# The maximum gap near the Fermi level, maximum atomic spin moment and outward shift of the neighbours of hafnium vacancies in crystals that contain oxygen

Calculations with PBE in the unnamed plane-wave code provide the maximum gap near the Fermi level, maximum atomic spin moment and outward shift of the neighbours of 8 hafnium vacancies in crystals that contain oxygen, which are set out in the table below.

\begin{tabular}{lrrrrr}
\hline
crystal & crystal structure & defect & max. gap near the Fermi level (eV) & max. spin moment of an atom (μB) & mean outward shift of neighbours (Å) \\
\hline
HfNiO3 & R-3 & Hf vacancy, cell of 39 atoms & 0.295 & 1.6 & 0.19 \\
HfGeO4 & I4\_1/a & Hf vacancy, cell of 23 atoms & 3.058 & 0.7 & 0.21 \\
HfSnO4 & Cmmm & Hf vacancy, cell of 23 atoms & 2.327 & 0.6 & 0.16 \\
ZrHf3O8 & I-42m & Hf vacancy (site 2 of 2), cell of 47 atoms & 3.805 & 0.6 & 0.12 \\
HfZn2SnO6 & R3 & Hf vacancy, cell of 39 atoms & 2.202 & 0.4 & 0.17 \\
Hf3GeO8 & C2 & Hf vacancy (site 1 of 2), cell of 23 atoms & 2.646 & 0.4 & -0.12 \\
Zr2HfSiO8 & Cmmm & Hf vacancy, cell of 47 atoms & 2.316 & 0.4 & 0.17 \\
Hf3TiO8 & I-42m & Hf vacancy (8-fold site), cell of 23 atoms & 2.964 & 0.4 & 0.26 \\
\hline
\end{tabular}

No clear relation between the outward shift of the neighbours and the maximum atomic spin moment emerges from these results. Of all the crystals listed, the Hf vacancy in Hf3TiO8 shows the largest outward shift of the neighbours (0.26 Å), while the smallest outward shift of the neighbours belongs to the Hf vacancy in Hf3GeO8 (-0.12 Å).